# Maximum atomic spin moment and gap between filled and empty levels of point defects in crystals that contain aluminium

The table below lists maximum atomic spin moment and gap between filled and empty levels for 7 point defects in crystals that contain aluminium, all calculated with r2SCAN+rVV10 in the unnamed plane-wave code. The crystal structures were relaxed beforehand with PBEsol.

```
crystal,crystal structure,defect,max. spin moment of an atom (μB),gap between filled and empty levels (eV)
Al2GaInO6,Cm,"Pb-doped, cell of 40 atoms",0.14,0.11
AlGaCu2O4,C2/m,"Al vacancy, +2.4% biaxial strain in the (10-10) plane, cell of 31 atoms",0.28,0.00
Ga3AlAs4,P-4m2,"Fe-doped, +1% biaxial strain in the (001) plane, cell of 32 atoms",3.43,0.15
ScAl3O6,R3,"N-doped, cell of 40 atoms",0.60,1.87
BaTaAlPbO6,F-43m,"N-doped, cell of 30 atoms",0.61,0.00
AlGaIn2N4,P2_1,"Fe-doped, cell of 32 atoms",3.57,0.95
RbKAl2F8,Cmmm,"F vacancy (site 1 of 3), cell of 23 atoms",0.05,1.34
```

Sorting by gap between filled and empty levels leaves the maximum atomic spin moment column without any clear trend.